Each row of the table is one of 10 crystals that contain cobalt. The columns give the formation energy and mean nearest-neighbour distance. All entries were obtained with r2SCAN+rVV10 in the unnamed code. Calculations of this kind leave open whether each crystal can be made. Some of the crystals exist only on paper.

```
crystal	structure	formation energy (eV/atom)	mean nearest-neighbour distance (Å)
Na2GaCoO4	C2/m	-1.8602	2.0407
CoPtSi2	Pmc2_1	-0.5994	2.2832
CoNi3Si4	Pm	-0.4854	2.2531
TaCoTe2Se2	P-6m2	-0.4647	2.5686
Co2IrRuSi8	Pmmm	-0.4053	2.3169
Co2PdRuSi8	Pmmm	-0.3526	2.3176
LiCo2Si	Heusler	-0.3094	2.3367
Co2Pd3Si10	I4/mmm	-0.2797	2.3774
In8CoCuPd2	I4/mmm	-0.2378	2.6735
FeCo3Ge	Cmcm	-0.1585	2.4382
```

The largest mean nearest-neighbour distance in the table belongs to In8CoCuPd2, with 2.6735 Å. The smallest belongs to Na2GaCoO4, with 2.0407 Å. The table shows a tendency. A higher formation energy usually comes with a larger mean nearest-neighbour distance. LiCo2Si and TaCoTe2Se2 go against this tendency. LiCo2Si has the higher formation energy, −0.3094 eV/atom against −0.4647 eV/atom. Yet its mean nearest-neighbour distance is smaller, 2.3367 Å against 2.5686 Å.